**Calculated lattice parameter a and elastic constant C33 of crystals of space group P-62m that contain nitrogen**

For 7 crystals of space group P-62m that contain nitrogen, the lattice parameter a and elastic constant C33 were calculated with UPET at the PET-OMat-S level. The results are given in the table.

| crystal | a (Å) | C33 (GPa) |
|---|---|---|
| TaW2N3 | 5.020 | 570 |
| Ta4Nb2C3N3 | 5.203 | 722 |
| TaN | 5.232 | 645 |
| Ta5NbN6 | 5.238 | 637 |
| Sc3Te3N | 7.189 | 110 |
| Lu3Te3N | 7.423 | 109 |
| Y3Te3N | 7.521 | 107 |

The extremes of the lattice parameter a are given by Y3Te3N with 7.521 Å at the upper end and by TaW2N3 with 5.020 Å at the lower end. A tendency is observed for the lattice parameter a to be smaller where the elastic constant C33 is higher. Not every pair fits. For TaN the elastic constant C33 is 645 GPa and the lattice parameter a is 5.232 Å. For TaW2N3 they are 570 GPa and 5.020 Å. The lattice parameter a of TaN is larger, although its elastic constant C33 is higher. The 3 crystals that contain tellurium have a mean lattice parameter a of 7.378 Å, while the mean for the others is 5.173 Å.